Computed volume per atom, Fermi velocity and density of states near the Fermi level for crystals that contain aluminium

Calculations with LDA, performed in Quantum ESPRESSO, provide the volume per atom, Fermi velocity and density of states near the Fermi level of the 13 crystals that contain aluminium shown below. The mean atomic mass is not a calculated result but follows directly from the chemical formula.

```
crystal,mean atomic mass (u),volume per atom (Å³),mean Fermi velocity (×10⁵ m/s),DOS within 0.2 eV of the Fermi level (states/eV per atom)
TiAlW2 (Heusler),111,14.836,3.04,1.41
V2Al (I4/mmm),43,13.431,2.91,0.89
AlCu2Ru (Heusler),64,12.183,3.90,0.58
TiAlAu2 (Heusler),117,15.767,4.40,0.56
ScAlAu2 (Heusler),116,16.722,7.02,0.44
Al2Rh (P4/mmm),52,16.204,7.39,0.41
AlSb (NiAs type),74,22.560,7.41,0.39
ScAlCu2 (Heusler),50,13.828,5.74,0.38
AlCuAg (half-Heusler),66,15.951,11.59,0.38
Al2SbP (R-3m),52,18.927,8.73,0.37
Al2Ru (P4/mmm),52,16.182,8.56,0.35
TaAl (P4/mmm),104,15.975,5.51,0.34
LiAl (Fd-3m),17,15.155,5.27,0.17
```

- Of the crystals listed, AlSb has the largest volume per atom, at 22.560 Å³, and AlCu2Ru has the smallest, at 12.183 Å³.
- There is a general tendency for the Fermi velocity to be higher when the volume per atom is larger.
- Against this tendency, the Fermi velocity of ScAlAu2 is lower than that of AlCuAg, 7.02 ×10⁵ m/s as opposed to 11.59 ×10⁵ m/s, even though ScAlAu2 has the larger volume per atom of the two (16.722 Å³ as opposed to 15.951 Å³).
- For the 3 crystals that contain copper, the mean volume per atom comes to 13.987 Å³, whereas the other crystals average 16.576 Å³.

Calculations with LDA generally give slightly smaller volumes than measurement, and hence slightly higher densities.